Computed density and lattice parameter a across crystals of space group P312

Listed are 15 crystals of space group P312 together with their density and lattice parameter a. The numbers come from calculations with SevenNet-l3i5, run in SevenNet 0.13.0. No calculation is behind the mean atomic mass. It is fixed by the composition given in the formula.

| crystal | mean atomic mass (u) | density (g/cm³) | a (Å) |
|---|---|---|---|
| MnCdTe2 | 105.6 | 6.6 | 7.3882 |
| Mn3ZnCd2Te6 | 101.7 | 6.5 | 7.3304 |
| Mn3Zn2CdTe6 | 97.8 | 6.5 | 7.2311 |
| MnZnTe2 | 93.9 | 6.4 | 7.1657 |
| BaNaVF6 | 36.1 | 3.5 | 5.7271 |
| Zr3Hf3O2 | 105.1 | 9.8 | 5.6342 |
| LaTiBiO6 | 54.6 | 6.2 | 5.4258 |
| Pb2Sb3AsO12 | 58.1 | 6.5 | 5.2851 |
| PbSbAsO6 | 55.5 | 6.5 | 5.1878 |
| Pb2SbAs3O12 | 52.9 | 6.4 | 5.0808 |
| LuTiSeO6 | 44.2 | 6.1 | 5.0727 |
| LiNiIO6 | 32.1 | 4.6 | 4.9759 |
| NbAl10W | 45.5 | 4.8 | 4.9332 |
| Al10WMo | 45.8 | 4.9 | 4.9196 |
| CrAl10W | 42.1 | 4.6 | 4.8875 |

Crystals with a larger lattice parameter a tend to have a higher mean atomic mass as well, though the trend has exceptions. Compare BaNaVF6 with Pb2SbAs3O12. The lattice parameter a is 5.7271 Å for BaNaVF6 and 5.0808 Å for Pb2SbAs3O12, so BaNaVF6 has the larger lattice parameter a. Even so, its mean atomic mass is lower: 36.1 u against 52.9 u. If you separate out the 4 crystals that contain tellurium, their mean lattice parameter a comes to 7.2789 Å. The remaining crystals have a mean of 5.1936 Å.

A word of caution: whether all of these crystals can be made is not something these calculations show. Some of them have never left the paper.